# Computed mean nearest-neighbour distance and density for a set of crystals of the CsCl type

The table below lists the mean nearest-neighbour distance and density of 8 crystals of the CsCl type. All values were calculated with WC in SIESTA.

```
crystal  mean nearest-neighbour distance (Å)  density (g/cm³)
YMg                                    3.256              3.5
TiZn                                   2.677              6.4
LiPd                                   2.551              7.4
TiAg                                   2.804              7.6
MnZn                                   2.545              7.9
MnNi                                   2.493              7.9
AlRu                                   2.586              8.0
NiCu                                   2.419              9.3
```

As a general tendency, the mean nearest-neighbour distance and the density move in opposite directions: crystals whose mean nearest-neighbour distance is larger usually have a lower density. This does not hold for AlRu and MnZn. Although AlRu has the larger mean nearest-neighbour distance of the two (2.586 Å against 2.545 Å), its density is higher, at 8.0 g/cm³ against 7.9 g/cm³.